Net spin moment per atom and density of states near the Fermi level for a set of crystals of space group I4/mmm

Below are the net spin moment per atom and density of states near the Fermi level of 17 crystals of space group I4/mmm. They come from PBE calculations in VASP. Before these calculations, all structures had been relaxed with PBEsol.

| crystal | net moment per atom (μB) | DOS within 0.2 eV of the Fermi level (states/eV per atom) |
|---|---|---|
| BaCrSb2 | 0.00 | 0.73 |
| La2NiO4 | 0.11 | 0.41 |
| Cs2CuF4 | 0.14 | 0.15 |
| Sr2RhS2O2 | 0.15 | 0.71 |
| LaCo2P2 | 0.16 | 0.72 |
| CoAgSn | 0.17 | 0.99 |
| SrCo2As2 | 0.18 | 0.69 |
| Ni2Cu2Ir | 0.22 | 1.40 |
| Ni2Cu2Rh | 0.28 | 1.40 |
| KFe2As2 | 0.31 | 0.81 |
| Ni2Cu | 0.31 | 1.37 |
| CrNi3 | 0.32 | 0.94 |
| RbFe2As2 | 0.33 | 0.79 |
| CoNi2Cu2 | 0.49 | 1.31 |
| MnNi2Cu2 | 0.78 | 1.15 |
| MnGaNi2 | 1.01 | 0.43 |
| MgFe2O3 | 1.33 | 0.35 |

Here, knowing the density of states near the Fermi level says little about the net spin moment per atom. MgFe2O3 has the largest net spin moment per atom, 1.33 μB. BaCrSb2 has the smallest net spin moment per atom, 0.00 μB. The mean net spin moment per atom is 0.66 μB among the 3 crystals that contain iron and 0.31 μB among the remaining ones.